Computed density of states near the Fermi level and net spin moment per atom for crystals that contain germanium

The table gives the density of states near the Fermi level and net spin moment per atom calculated for 6 crystals that contain germanium. The calculations were performed with VASP at the rSCAN level. Prior to these calculations, all structures were relaxed at the PBEsol level.

| crystal | DOS within 0.2 eV of the Fermi level (states/eV per atom) | net moment per atom (μB) |
|---|---|---|
| Hf3Co3SiGe2 (P-62m) | 0.510 | 0.16 |
| Mn3GaCo3Ge (P4mm) | 0.795 | 1.53 |
| Ti3Co3SiGe2 (P-62m) | 0.639 | 0.15 |
| FeGe (P2_13) | 0.770 | 0.75 |
| Nb3Co3SiGe2 (P-62m) | 0.664 | 0.26 |
| VNi2Pd3SiGe2 (Pm) | 0.545 | 0.26 |

The net spin moment per atom ranges from 0.15 μB for Ti3Co3SiGe2 to 1.53 μB for Mn3GaCo3Ge. A higher density of states near the Fermi level is generally accompanied by a larger net spin moment per atom, although the trend is not strict. A deviation is observed for Ti3Co3SiGe2 compared with Hf3Co3SiGe2. Its density of states near the Fermi level is higher (0.639 states/eV per atom against 0.510 states/eV per atom), but its net spin moment per atom (0.15 μB) is smaller than that of Hf3Co3SiGe2 (0.16 μB).